Table of defect formation energy, maximum shift of a host atom and outward shift of the neighbours for point defects in crystals that contain tin

Each of the 11 point defects in crystals that contain tin in the table was calculated with MACE-MPA-0+D3(BJ) in MACE, and the rows give the resulting defect formation energy, maximum shift of a host atom and outward shift of the neighbours.

```
crystal     crystal structure                                                                               defect  defect formation energy (eV)  max. shift of a host atom (Å)  mean outward shift of neighbours (Å)
Sn2SeS3                    Cm                                     S-on-Se antisite (site 2 of 2), cell of 24 atoms                          −0.2                          0.060                                   0.0
GeSn2Se4S2                  –                             Sn-on-Se antisite (site 3 of 4), sheet, cell of 27 atoms                           0.3                          0.796                                   0.2
CdSnAs2                 I-42d                                                  Cd-on-As antisite, cell of 32 atoms                           1.1                          0.642                                   0.1
MgSnP2                  I-42d                                                          P vacancy, cell of 31 atoms                           1.4                          0.430                                  −0.2
TiSnS4                   P3m1                                                   S-on-Sn antisite, cell of 24 atoms                           2.9                          0.134                                  −0.1
RbKSn2O3                 R-3m                                                          O vacancy, cell of 27 atoms                           4.1                          0.170                                  −0.2
Ba2TiSnO6                Amm2                                  O vacancy (next to 1 Sn and 1 Ti), cell of 29 atoms                           4.2                          0.258                                   0.0
Si2GeSnO8                Cmmm                                  O vacancy (next to 1 Ge and 2 Si), cell of 23 atoms                           4.6                          0.813                                  −0.2
Mg4SiSnO8               F-43m                                                  Sn-on-Mg antisite, cell of 28 atoms                           4.7                          0.376                                   0.2
SnS2                CdI2 type                                                         Sn vacancy, cell of 26 atoms                           5.6                          0.068                                   0.0
SnO2                     Cmmm  Sn vacancy (site 2 of 2), −2.4% biaxial strain in the (110) plane, cell of 23 atoms                           6.5                          0.105                                   0.0
```

In these data the maximum shift of a host atom does not follow the defect formation energy in any evident way.

The defect energies are given for neutral defects, with atoms exchanged with the pure elements.